Crystals that contain arsenic: Poisson's ratio, transverse speed of sound and bulk modulus

We calculated the Poisson's ratio, transverse speed of sound and bulk modulus of 18 crystals that contain arsenic with SevenNet-l3i5 in SevenNet, and the results are listed below.

| crystal | structure | Poisson's ratio | transverse speed of sound (km/s) | bulk modulus (GPa) |
|---|---|---|---|---|
| Sb2AsPO10 | C2 | 0.2759 | 3.1 | 80.42 |
| AlGaAsP | I2_12_12_1 | 0.2927 | 3.0 | 72.69 |
| MnCrAs2 | P-3m1 | 0.2864 | 2.8 | 100.53 |
| AlAsO4 | P3_221 | 0.1884 | 2.8 | 30.70 |
| Al5GaSbAs5 | Pm | 0.2931 | 2.7 | 60.53 |
| Ga2InAs2P | P3m1 | 0.2781 | 2.5 | 56.90 |
| NiAs3 | Im-3 | 0.3420 | 2.3 | 97.14 |
| AlGaIn4As5P | Cm | 0.2946 | 2.3 | 54.53 |
| Ga3In2As5 | C2 | 0.2856 | 2.3 | 53.49 |
| Ga4In2Sb3As2P | Pm | 0.2950 | 2.1 | 45.95 |
| Hf3As2 | C2/m | 0.3347 | 2.0 | 131.04 |
| CsSrFe4As4 | C2/m | 0.3273 | 2.0 | 63.71 |
| Ba2Sc2As2C | P-6m2 | 0.3516 | 2.0 | 54.37 |
| Ta2NbAs2P | Pm | 0.3851 | 1.9 | 136.64 |
| VNiAs | half-Heusler | 0.4083 | 1.8 | 116.56 |
| Ga2InAs2N | P3m1 | 0.4116 | 1.5 | 63.19 |
| Sc3AgAs2Se2 | P-4m2 | 0.4124 | 1.4 | 43.85 |
| LiAg2AsO4 | I-42m | 0.4218 | 1.4 | 63.78 |

The Poisson's ratio ranges from 0.1884 for AlAsO4 up to 0.4218 for LiAg2AsO4. A higher Poisson's ratio mostly goes with a lower transverse speed of sound in this table, although the trend is not strict. Not every crystal fits, though. AlGaAsP has a higher Poisson's ratio than Ga2InAs2P (0.2927 against 0.2781), yet a higher transverse speed of sound (3.0 km/s against 2.5 km/s).